**A look at sulfur-doped crystals through their substitution energy and gap between filled and empty levels**

For 8 sulfur-doped crystals, we calculated the substitution energy and gap between filled and empty levels with r2SCAN+rVV10, using VASP. The results are collected in the table that follows.

```
crystal,crystal structure,defect,substitution energy (eV),gap between filled and empty levels (eV)
PbSe,rock salt,"S-doped, cell of 32 atoms",-0.04,0.527
WMoTe2Se2,P3m1,"S-doped, cell of 36 atoms",-0.42,0.534
Mo4Te5Se3,Pm,"S-doped, cell of 24 atoms",-0.31,0.578
WMo2Te4Se2,P3m1,"S-doped, cell of 63 atoms",-1.19,0.699
GeBi4Te7,P-3m1,"S-doped, cell of 36 atoms",-0.11,0.720
BN,P-6m2,"S-doped, cell of 36 atoms",5.64,0.773
GeBi2Te4,R-3m,"S-doped, cell of 28 atoms",-0.14,0.845
GeSe,Pnma,"S-doped, cell of 32 atoms",-0.20,1.030
```

- Of all the crystals in the table, S-doped BN has the highest substitution energy, at 5.64 eV, and S-doped WMo2Te4Se2 has the lowest, at -1.19 eV.
- There is no evident pattern connecting the gap between filled and empty levels with the substitution energy among these crystals.
- The 5 crystals that contain tellurium have a mean substitution energy of -0.43 eV, while the rest average 1.80 eV.

Each defect here is neutral, and its energy is defined with respect to the pure elements, with which atoms are exchanged.